**Table of crystals of space group P3m1 with transverse speed of sound and elastic constant C44**

The table lists transverse speed of sound and elastic constant C44 for 18 crystals of space group P3m1. We compute all values with PBEsol in VASP.

\begin{tabular}{lrr}
\hline
crystal & transverse speed of sound (km/s) & C44 (GPa) \\
\hline
Cd5HgSe3S3 & 1.676 & 14 \\
ZnCd3Te2Se2 & 1.685 & 14 \\
BaGaSnH & 2.354 & 35 \\
Zn3Te2Se & 2.106 & 22 \\
ZrSiC2 & 3.394 & 32 \\
ScAgS2 & 2.148 & 13 \\
AlB3P4 & 5.606 & 74 \\
AlIn5As3P3 & 2.522 & 27 \\
Al3NiPt & 3.333 & 88 \\
Zn3BeS4 & 3.126 & 32 \\
GaIn5Sb6 & 1.906 & 17 \\
Cd3TeSeS & 1.630 & 13 \\
Zn2HgTeSe2 & 1.784 & 18 \\
AlCuAg & 2.281 & 37 \\
BeCd2Te2Se & 1.476 & 14 \\
MgBeHg2Te4 & 1.528 & 12 \\
MgHgTeSe & 1.441 & 10 \\
TiTaMoP3 & 3.811 & 189 \\
\hline
\end{tabular}

For the elastic constant C44, TiTaMoP3 leads the table with 189 GPa, and MgHgTeSe comes last with 10 GPa. The transverse speed of sound and the elastic constant C44 tend to rise together here: a higher transverse speed of sound usually comes with a higher elastic constant C44. Compare ScAgS2 with Zn2HgTeSe2: the transverse speed of sound of ScAgS2 is higher (2.148 km/s against 1.784 km/s), and still its elastic constant C44 is lower, at 13 GPa against 18 GPa. Likewise, the comparison of ZrSiC2 with AlCuAg runs against the tendency. ZrSiC2 has the higher transverse speed of sound, 3.394 km/s compared with 2.281 km/s, but its elastic constant C44 of 32 GPa is lower than the 37 GPa we compute for AlCuAg. The 3 crystals that contain phosphorus have a mean elastic constant C44 of 97 GPa. The others average 25 GPa.